Calculated lattice parameter a, density and formation energy for crystals of space group Pmmm that contain gold

I calculated the lattice parameter a, density and formation energy of 14 crystals of space group Pmmm that contain gold with MACE-MPA-0. The program used was MACE 0.3.16. The results are collected in the table.

\begin{tabular}{lrrr}
\hline
crystal & a (Å) & density (g/cm³) & formation energy (eV/atom) \\
\hline
Au3Pd3Ir4 & 2.774 & 17.879 & 0.2974 \\
LiTa2Au & 2.800 & 14.290 & 0.1815 \\
Fe2Co3Au3 & 3.862 & 13.019 & 0.1707 \\
Ta2AgAu & 2.837 & 15.915 & 0.1559 \\
MgTa2Au & 2.864 & 13.588 & 0.1296 \\
Ta2CuAu & 2.841 & 15.898 & 0.0420 \\
AuPd3Pt & 2.828 & 14.792 & -0.0402 \\
InCuAu2 & 4.044 & 13.573 & -0.0762 \\
Mn2Ni4AuPd & 3.712 & 10.269 & -0.0850 \\
Ta2AuPd & 2.843 & 16.358 & -0.1699 \\
AlCu2Au & 2.961 & 10.338 & -0.1831 \\
CsKNa2Au4 & 4.022 & 7.164 & -0.2644 \\
AlAuPt10P2 & 3.903 & 17.081 & -0.4082 \\
Ba2LaAu3O7 & 4.039 & 8.499 & -1.6287 \\
\hline
\end{tabular}

When the lattice parameter a is larger, the formation energy is usually lower. The trend does not hold for Fe2Co3Au3 and AuPd3Pt. Fe2Co3Au3 has a lattice parameter a of 3.862 Å, while AuPd3Pt has 2.828 Å. However, Fe2Co3Au3 has a formation energy of 0.1707 eV/atom, which is higher than the -0.0402 eV/atom of AuPd3Pt.